## Table of minimum direct gaps for crystals of three elements

I calculated the minimum direct gaps of 10 crystals of three elements with PBEsol+SOC, using GPAW, and collected the results in the table below. The structures used here had already been relaxed with r2SCAN. The column with the mean atomic mass comes from the formulas, not from the calculations.

| crystal | mean atomic mass (u) | minimum direct gap (eV) |
|---|---|---|
| K3AuO (Pm-3m) | 66 | 0.5 |
| ScInS2 (R-3m) | 56 | 1.2 |
| K3BrO (Pm-3m) | 43 | 0.9 |
| Al8As5P3 (Amm2) | 43 | 1.2 |
| Ge2TeSe (Cm) | 88 | 0.6 |
| Ga8As5P3 (Amm2) | 64 | 0.8 |
| YAgTe2 (P-42_1m) | 113 | 0.7 |
| AlAgS2 (I-42d) | 50 | 1.8 |
| BaTiF6 (R-3m) | 37 | 4.7 |
| NbCu3S4 (I-42m) | 51 | 0.4 |

Of all the crystals here, BaTiF6 has the largest minimum direct gap (4.7 eV) and NbCu3S4 the smallest minimum direct gap (0.4 eV). The minimum direct gap and the mean atomic mass tend to run against each other: where the minimum direct gap is larger, the mean atomic mass is mostly lower. Compare YAgTe2 with NbCu3S4. With 0.7 eV against 0.4 eV, YAgTe2 has a larger minimum direct gap, yet its mean atomic mass of 113 u is higher than the 51 u of NbCu3S4.